Calculated defect formation energy, outward shift of the neighbours and maximum shift of a host atom for nitrogen vacancies

This table covers 14 nitrogen vacancies. The columns give defect formation energy, outward shift of the neighbours and maximum shift of a host atom, calculated with PET-OMat-S+D3(BJ) using UPET 0.3.1.

```json
[
  {"crystal": "ScAlN2", "crystal structure": "P3m1", "defect": "N vacancy (site 7 of 8), cell of 47 atoms", "defect formation energy (eV)": 3.58, "mean outward shift of neighbours (Å)": -0.07, "max. shift of a host atom (Å)": 0.11},
  {"crystal": "Si3Ge2SnN8", "crystal structure": "Pm", "defect": "N vacancy (site 8 of 8), cell of 27 atoms", "defect formation energy (eV)": 3.63, "mean outward shift of neighbours (Å)": -0.07, "max. shift of a host atom (Å)": 0.31},
  {"crystal": "ZnSnN2", "crystal structure": "R3m", "defect": "N vacancy (next to 3 Sn and 1 Zn), cell of 27 atoms", "defect formation energy (eV)": 1.26, "mean outward shift of neighbours (Å)": -0.06, "max. shift of a host atom (Å)": 0.12},
  {"crystal": "ZnSiN2", "crystal structure": "R3m", "defect": "N vacancy (next to 3 Si and 1 Zn), cell of 27 atoms", "defect formation energy (eV)": 4.50, "mean outward shift of neighbours (Å)": -0.05, "max. shift of a host atom (Å)": 0.24},
  {"crystal": "SiGe5N8", "crystal structure": "Cc", "defect": "N vacancy (site 5 of 8), cell of 27 atoms", "defect formation energy (eV)": 3.47, "mean outward shift of neighbours (Å)": -0.05, "max. shift of a host atom (Å)": 0.17},
  {"crystal": "Si3Ge3N8", "crystal structure": "Pm", "defect": "N vacancy (site 4 of 8), cell of 27 atoms", "defect formation energy (eV)": 4.20, "mean outward shift of neighbours (Å)": -0.05, "max. shift of a host atom (Å)": 0.24},
  {"crystal": "GaN", "crystal structure": "zinc blende", "defect": "N vacancy, cell of 31 atoms", "defect formation energy (eV)": 1.69, "mean outward shift of neighbours (Å)": -0.05, "max. shift of a host atom (Å)": 0.05},
  {"crystal": "AlBPN", "crystal structure": "R3m", "defect": "N vacancy, cell of 27 atoms", "defect formation energy (eV)": 4.67, "mean outward shift of neighbours (Å)": -0.02, "max. shift of a host atom (Å)": 0.07},
  {"crystal": "YSc3In2N6", "crystal structure": "Amm2", "defect": "N vacancy (next to 2 In, 3 Sc and 1 Y), cell of 23 atoms", "defect formation energy (eV)": 2.35, "mean outward shift of neighbours (Å)": 0.00, "max. shift of a host atom (Å)": 0.25},
  {"crystal": "Al2InN3", "crystal structure": "Cm", "defect": "N vacancy (site 3 of 6), cell of 35 atoms", "defect formation energy (eV)": 3.67, "mean outward shift of neighbours (Å)": 0.01, "max. shift of a host atom (Å)": 0.25},
  {"crystal": "Sc3InN4", "crystal structure": "Pm-3m", "defect": "N vacancy (next to 6 Sc), cell of 31 atoms", "defect formation energy (eV)": 4.29, "mean outward shift of neighbours (Å)": 0.07, "max. shift of a host atom (Å)": 0.07},
  {"crystal": "Sc4AlN5", "crystal structure": "C2/m", "defect": "N vacancy (next to 1 Al and 5 Sc), cell of 29 atoms", "defect formation energy (eV)": 3.84, "mean outward shift of neighbours (Å)": 0.07, "max. shift of a host atom (Å)": 0.13},
  {"crystal": "Mg2SiSnN4", "crystal structure": "I-4", "defect": "N vacancy, cell of 31 atoms", "defect formation energy (eV)": 2.78, "mean outward shift of neighbours (Å)": 0.12, "max. shift of a host atom (Å)": 0.23},
  {"crystal": "AlBN2", "crystal structure": "P3m1", "defect": "N vacancy (next to 1 B), cell of 35 atoms", "defect formation energy (eV)": 3.65, "mean outward shift of neighbours (Å)": 0.26, "max. shift of a host atom (Å)": 0.26}
]
```

In these data, the defect formation energy does not follow the outward shift of the neighbours in any clear way. Averaged over the 3 crystals that contain germanium, the outward shift of the neighbours is −0.06 Å. The remaining crystals give 0.03 Å. Each defect is neutral. Its energy is given for atoms exchanged with the pure elements.